For 8 crystals that contain silicon, the volume per atom, formation energy and density were calculated with r2SCAN using the unnamed code, and the results are collected in the table below.

| crystal | structure | volume per atom (Å³) | formation energy (eV/atom) | density (g/cm³) |
|---|---|---|---|---|
| NbSiO4 | Cmmm | 9.65 | -2.7793 | 5.3 |
| PdPt3Si4 | P-1 | 14.99 | -0.6563 | 11.1 |
| NiPt3Si4 | P2_1/m | 14.29 | -0.6309 | 11.0 |
| Ti4NiPt3Si8 | Pm | 15.15 | -0.4936 | 7.3 |
| W3Si | P4_2/nbc | 14.95 | -0.0460 | 16.1 |
| TiSi2 | fluorite | 17.35 | 0.1824 | 3.3 |
| Si5GeSnC | Cm | 19.10 | 0.2867 | 3.7 |
| SiSn2C | P2_1/m | 21.30 | 0.4687 | 5.4 |

On balance, a higher formation energy goes with a larger volume per atom in this set. NiPt3Si4 and PdPt3Si4 illustrate an exception: the formation energy of NiPt3Si4 (-0.6309 eV/atom) is higher than that of PdPt3Si4 (-0.6563 eV/atom), but the volume per atom of NiPt3Si4 (14.29 Å³) is smaller than that of PdPt3Si4 (14.99 Å³). The volume per atom ranges from 9.65 Å³ for NbSiO4 up to 21.30 Å³ for SiSn2C.